The shear modulus, formation energy and mean nearest-neighbour distance of 9 crystals of space group F-43m are listed below. They were computed with UPET 0.3.1, using PET-MAD-S 1.6.

```json
[
  {"crystal": "In5AuS8", "shear modulus (GPa)": 21.7, "formation energy (eV/atom)": -0.702, "mean nearest-neighbour distance (Å)": 2.5162},
  {"crystal": "MgIn4HgS8", "shear modulus (GPa)": 24.7, "formation energy (eV/atom)": -0.870, "mean nearest-neighbour distance (Å)": 2.5443},
  {"crystal": "AlCu2Ag", "shear modulus (GPa)": 29.1, "formation energy (eV/atom)": -0.054, "mean nearest-neighbour distance (Å)": 2.6033},
  {"crystal": "ZrTaV4", "shear modulus (GPa)": 43.1, "formation energy (eV/atom)": -0.014, "mean nearest-neighbour distance (Å)": 2.6996},
  {"crystal": "Al5AgTe8", "shear modulus (GPa)": 19.6, "formation energy (eV/atom)": -0.457, "mean nearest-neighbour distance (Å)": 2.7140},
  {"crystal": "CaLaCd4", "shear modulus (GPa)": 36.8, "formation energy (eV/atom)": -0.381, "mean nearest-neighbour distance (Å)": 3.1630},
  {"crystal": "CsRbInAgI6", "shear modulus (GPa)": 11.2, "formation energy (eV/atom)": -1.167, "mean nearest-neighbour distance (Å)": 3.1911},
  {"crystal": "SrLaCd4", "shear modulus (GPa)": 31.6, "formation energy (eV/atom)": -0.358, "mean nearest-neighbour distance (Å)": 3.2029},
  {"crystal": "BaLaCd4", "shear modulus (GPa)": 22.9, "formation energy (eV/atom)": -0.332, "mean nearest-neighbour distance (Å)": 3.2374}
]
```

As a tendency, the formation energy is higher in crystals whose shear modulus is higher. This does not hold for every pair. MgIn4HgS8 and Al5AgTe8 go against this tendency. The shear modulus of MgIn4HgS8 is higher, 24.7 GPa against 19.6 GPa. Yet its formation energy is lower, -0.870 eV/atom against -0.457 eV/atom. Along CaLaCd4 36.8 GPa, SrLaCd4 31.6 GPa, BaLaCd4 22.9 GPa, one element is replaced by the next one down its group. Each step lowers the shear modulus. The shear modulus is highest for ZrTaV4, with 43.1 GPa. It is lowest for CsRbInAgI6, with 11.2 GPa.